# Calculated surface energy, ionisation energy, minimum direct gap and electron affinity for films with (11-20) faces that contain antimony

Here are 14 films with (11-20) faces that contain antimony with their surface energy, ionisation energy, minimum direct gap and electron affinity. The values come from PBE calculations run in Quantum ESPRESSO 7.5.

| crystal | crystal structure | film | surface energy (J/m²) | ionisation energy (eV) | minimum direct gap (eV) | electron affinity (eV) |
|---|---|---|---|---|---|---|
| Al3Ga2SbAs4(11-20) | R3m | 6.2 Å | 0.616 | 5.1 | 0.3 | 4.831 |
| Ga2In3Sb2As3(11-20) | R3m | 6.6 Å | 0.418 | 4.8 | 0.7 | 4.402 |
| In2SbAs(11-20) | R3m | 6.8 Å | 0.394 | 4.7 | 0.5 | 4.350 |
| Al3GaSb2P2(11-20) | R3m | 10.4 Å | 0.485 | 5.0 | 1.0 | 4.327 |
| GaInSb2(11-20) | P3m1 | 6.8 Å | 0.332 | 4.9 | 1.0 | 4.316 |
| Al4GaSbAs4(11-20) | R3m | 8.3 Å | 0.585 | 5.1 | 1.3 | 4.125 |
| In5SbAsP3(11-20) | R3m | 8.7 Å | 0.427 | 5.0 | 0.9 | 4.035 |
| CdSiSbN(11-20) | P3m1 | 5.9 Å | 0.381 | 4.8 | 1.0 | 4.032 |
| NaSbSeS(11-20) | R3m | 6.1 Å | 0.397 | 4.7 | 0.8 | 4.005 |
| In2SbP(11-20) | R3m | 8.9 Å | 0.351 | 4.8 | 0.8 | 3.996 |
| Al2Ga2InSb5(11-20) | R3m | 4.5 Å | 0.366 | 4.9 | 1.4 | 3.791 |
| Al2GaIn2Sb5(11-20) | R3m | 4.5 Å | 0.339 | 4.9 | 1.3 | 3.776 |
| BaCd2Sb2(11-20) | P-3m1 | 4.9 Å | 0.363 | 4.1 | 1.2 | 3.017 |
| Na3Li3Sb2(11-20) | P3m1 | 5.1 Å | 0.252 | 2.5 | 0.4 | 2.029 |

As a rule, a larger electron affinity goes along with a higher surface energy in this table, though it doesn't hold for every pair. GaInSb2(11-20) and NaSbSeS(11-20) go against it. The electron affinity of GaInSb2(11-20) is larger than that of NaSbSeS(11-20) (4.316 eV and 4.005 eV), but the surface energy of GaInSb2(11-20) is lower: 0.332 J/m² compared with 0.397 J/m².